Calculations with PET-OMat-S in UPET yield the mean nearest-neighbour distance, bulk modulus and Young's modulus for 10 crystals of space group P-1. These values make up the table. No calculation enters the mean atomic mass. It is derived from the formula of each crystal.

\begin{tabular}{lrrrr}
\hline
crystal & mean atomic mass (u) & mean nearest-neighbour distance (Å) & bulk modulus (GPa) & Young's modulus (GPa) \\
\hline
WMo3 & 117.9 & 2.74 & 259 & 314 \\
TaNbMo2O8 & 49.5 & 2.02 & 219 & 262 \\
CrCoPt2O4 & 70.6 & 1.96 & 195 & 242 \\
TiAl12WMo2 & 46.7 & 2.68 & 132 & 212 \\
AgAuPt3 & 178.0 & 2.78 & 176 & 110 \\
WMoO6 & 47.0 & 1.81 & 47 & 88 \\
FeCuRh2F12 & 34.6 & 1.95 & 36 & 67 \\
NiCuRh2F12 & 34.8 & 1.95 & 37 & 65 \\
MnCuRh2F12 & 34.5 & 1.96 & 29 & 53 \\
Rb3Ag2AuC6N6 & 45.8 & 1.63 & 10 & 10 \\
\hline
\end{tabular}

The Young's modulus and the bulk modulus mostly rise together in this table. The tendency does not hold for TiAl12WMo2 and AgAuPt3. Although the Young's modulus is higher for TiAl12WMo2, at 212 GPa compared with 110 GPa, its bulk modulus of 132 GPa is lower than the 176 GPa of AgAuPt3. For the 4 crystals that contain molybdenum, the mean Young's modulus is 219 GPa. It is 91 GPa for all other crystals.